Calculated defect formation energy and outward shift of the neighbours of carbon vacancies

Each of the 8 carbon vacancies in this table comes with its defect formation energy and outward shift of the neighbours, as calculated with PBEsol in VASP.

| crystal | crystal structure | defect | defect formation energy (eV) | mean outward shift of neighbours (Å) |
|---|---|---|---|---|
| Si5PbC6 | Cm | C vacancy (site 5 of 6), cell of 23 atoms | 3.92 | 0.07 |
| LaCI | – | C vacancy, sheet, cell of 23 atoms | 1.21 | -0.63 |
| Zr2Hf2C3N | R-3m | C vacancy (next to 6 Zr), cell of 31 atoms | 1.50 | 0.06 |
| HfSiC2 | P3m1 | C vacancy (site 2 of 6), cell of 35 atoms | 1.94 | 0.04 |
| Hf3C2N | I4/mmm | C vacancy, cell of 29 atoms | 1.53 | 0.08 |
| TaSiC2 | P6_3mc | C vacancy (3-fold site), cell of 31 atoms | 1.47 | -0.08 |
| Si8Ge3C5 | P-4 | C vacancy (site 4 of 4), cell of 31 atoms | 2.27 | 0.10 |
| SiC | NiAs type | C vacancy, cell of 35 atoms | 1.91 | 0.06 |

No crystal in the table exceeds the outward shift of the neighbours of the C vacancy in Si8Ge3C5, at 0.10 Å, and none falls below that of the C vacancy in LaCI, at -0.63 Å. A higher defect formation energy mostly comes with a larger outward shift of the neighbours. Compare the C vacancy in HfSiC2 with the C vacancy in Hf3C2N. The C vacancy in HfSiC2 has a higher defect formation energy, 1.94 eV against 1.53 eV, and still its outward shift of the neighbours, at 0.04 Å, is smaller than that of the C vacancy in Hf3C2N, at 0.08 Å.